## Calculated mean nearest-neighbour distance and formation energy of crystals that contain phosphorus

The table reports mean nearest-neighbour distance and formation energy for 7 crystals that contain phosphorus. These values were not measured but calculated, with PBEsol in VASP 6.6.1.

```
crystal         structure  mean nearest-neighbour distance (Å)  formation energy (eV/atom)
Ta2Nb2AsP3             C2                                 2.52                      -0.954
Al6Ga4In2As3P9         P1                                 2.39                      -0.409
Al6Sb2AsP3             Pm                                 2.43                      -0.342
AlIn4Sb2P3             Cm                                 2.54                      -0.160
Ga5Sb3AsP             R3m                                 2.50                      -0.160
CuP2               P2_1/c                                 2.21                      -0.155
In3SbP2            C222_1                                 2.60                      -0.130
```

The formation energy is highest for In3SbP2 (-0.130 eV/atom) and lowest for Ta2Nb2AsP3 (-0.954 eV/atom). The mean nearest-neighbour distance and the formation energy do not appear to be related in any systematic way here. For the remaining crystals the mean formation energy is -0.148 eV/atom, whereas for the 4 crystals that contain arsenic it is -0.466 eV/atom.